The table below lists the minimum direct gap and electron affinity of 11 films with (110) faces, all calculated with PBE0@PBE in GPAW. Structural relaxation had been carried out beforehand with r2SCAN, and these structures were used without change.

```
crystal       crystal structure             film  minimum direct gap (eV)  electron affinity (eV)
SiGeO4(110)              C222_1           15.0 Å                     7.09                    2.97
GeO2(110)                 I-42d            5.4 Å                     5.09                    4.73
HfSnO4(110)              I4_1md            7.3 Å                     4.77                    4.57
MgO(110)              rock salt            6.0 Å                     4.37                    2.08
ZnS(110)            zinc blende            9.5 Å                     4.29                    2.94
SnC(110)            zinc blende  7.1 Å, H-capped                     3.64                    1.79
SrSe(110)             rock salt           11.0 Å                     3.26                    1.78
Rb2Se(110)         antifluorite           11.5 Å                     3.14                    1.29
HfSnS4(110)                Imma            5.1 Å                     3.03                    4.09
ZrGeTe4(110)             Cmc2_1            3.9 Å                     2.86                    3.01
CdSe(110)           zinc blende           10.8 Å                     2.69                    3.93
```

For these crystals, the electron affinity and the minimum direct gap appear to vary independently of one another.